# Data on films that contain nickel: net spin moment per atom, density of states near the Fermi level, surface energy and maximum atomic orbital moment

Listed here are 8 films that contain nickel with their net spin moment per atom, density of states near the Fermi level, surface energy and maximum atomic orbital moment. All values were calculated with PBEsol+SOC in VASP 6.6.1. With PBEsol, the crystal structures had been relaxed prior to the calculations reported here.

```
crystal       crystal structure    film  net moment per atom (μB)  DOS within 0.2 eV of the Fermi level (states/eV per atom)  surface energy (J/m²)  max. orbital moment of an atom (μB)
CoNi(11-20)             WC type   3.7 Å                      1.29                                                      1.783                    2.9                                0.100
InNi3(10-10)           P6_3/mmc   4.6 Å                      0.23                                                      1.313                    1.5                                0.038
Co4Ni(001)                 C2/m  10.5 Å                      1.48                                                      1.281                    3.1                                0.124
CoNi2(0001)               P-3m1  18.0 Å                      1.01                                                      1.264                    2.2                                0.074
AlNi3(311)           Cu3Au type   4.2 Å                      0.15                                                      1.186                    2.6                                0.044
FeNi3(311)           Cu3Au type   4.2 Å                      1.25                                                      1.079                    2.7                                0.083
FeNi(110)                P4/mmm   8.7 Å                      1.68                                                      0.892                    2.7                                0.070
MnGaNi2(100)             I4/mmm   3.7 Å                      1.13                                                      0.600                    2.0                                0.017
```

For surface energy, the extremes are Co4Ni(001) with 3.1 J/m² and InNi3(10-10) with 1.5 J/m². On the whole, the maximum atomic orbital moment follows the surface energy, with a higher surface energy usually accompanied by a larger maximum atomic orbital moment. This does not hold for AlNi3(311) and CoNi2(0001). The surface energy of AlNi3(311) is higher (2.6 J/m² against 2.2 J/m²), while its maximum atomic orbital moment is smaller (0.044 μB against 0.074 μB).